Listed below are the band gap and effective hole mass of 11 crystals of four elements. All values were calculated at the vdW-DF-C09 level, with SIESTA used throughout. All structures had been relaxed previously, using PBEsol.

| crystal | structure | band gap (eV) | hole mass (mₑ) |
|---|---|---|---|
| Cd6Te2Se3S | Cm | 0.57 | 0.187 |
| Cd6TeSe3S2 | Cm | 0.70 | 0.200 |
| Al2Ga4SbP5 | Cm | 0.63 | 0.202 |
| Al2GaIn3N6 | P3m1 | 0.67 | 0.335 |
| ZrTiPb2O6 | Amm2 | 2.20 | 0.548 |
| LaLuMgSe4 | I4mm | 1.09 | 0.602 |
| Ta2Zn3CdN6 | C2 | 1.48 | 1.246 |
| Ba2TaAlO6 | P4/mmm | 0.78 | 1.354 |
| ZnGeSn2O6 | R3 | 1.88 | 1.742 |
| Mg2GeSnO6 | R3 | 3.11 | 1.886 |
| Y2ScAl3N6 | P3m1 | 2.38 | 3.103 |

The extremes of the band gap are given by Mg2GeSnO6 with 3.11 eV at the upper end and by Cd6Te2Se3S with 0.57 eV at the lower end. The effective hole mass and the band gap are found to rise together in most cases. A departure from this tendency is seen for Ba2TaAlO6 and ZrTiPb2O6. Although the effective hole mass of Ba2TaAlO6 (1.354 mₑ) is larger than that of ZrTiPb2O6 (0.548 mₑ), its band gap is smaller, at 0.78 eV against 2.20 eV. When the crystals are divided according to whether they contain oxygen, mean band gaps of 1.99 eV (for the 4 that do) and 1.07 eV (for the others) are found.